Crystals of space group C2/m that contain oxygen and their calculated transverse speed of sound, minimum optical phonon frequency, Young's modulus and maximum zone-centre phonon frequency without LO shift

For 11 crystals of space group C2/m that contain oxygen, the transverse speed of sound, minimum optical phonon frequency, Young's modulus and maximum zone-centre phonon frequency without LO shift given here were obtained from PET-OMat-S calculations carried out with UPET 0.3.1.

```
crystal    transverse speed of sound (km/s)  min. optical phonon at Γ (cm⁻¹)  Young's modulus (GPa)  max. phonon at Γ, no LO shift (cm⁻¹)
CrCo2CuO4                               2.8                            94.57                    128                                   692
Ta2O5                                   2.1                            91.35                     69                                   973
Ta2NiSnO8                               2.6                            97.78                    108                                   908
TaGaO4                                  3.1                            83.73                    169                                   905
V2NiSnO8                                3.3                           136.16                    118                                   948
V2Cu2O7                                 2.3                            35.48                     45                                   881
Nb2NiSnO8                               3.0                           125.34                    109                                   900
VGaO4                                   3.4                           111.84                    135                                   918
Li2VGaO4                                3.8                           164.94                    165                                   575
Na2TaO3                                 3.0                            84.33                    138                                   635
TiV2WO8                                 4.0                            38.75                    237                                   869
```

The transverse speed of sound is highest for TiV2WO8, at 4.0 km/s, and lowest for Ta2O5, at 2.1 km/s. There is a general tendency for the transverse speed of sound to be higher in crystals whose Young's modulus is higher.

The tendency does not hold for every pair. Na2TaO3 has the higher Young's modulus (138 GPa against 118 GPa for V2NiSnO8), yet its transverse speed of sound of 3.0 km/s is lower than that of V2NiSnO8, at 3.3 km/s. The 5 crystals that contain vanadium have a mean transverse speed of sound of 3.4 km/s, while the remaining ones average 2.8 km/s.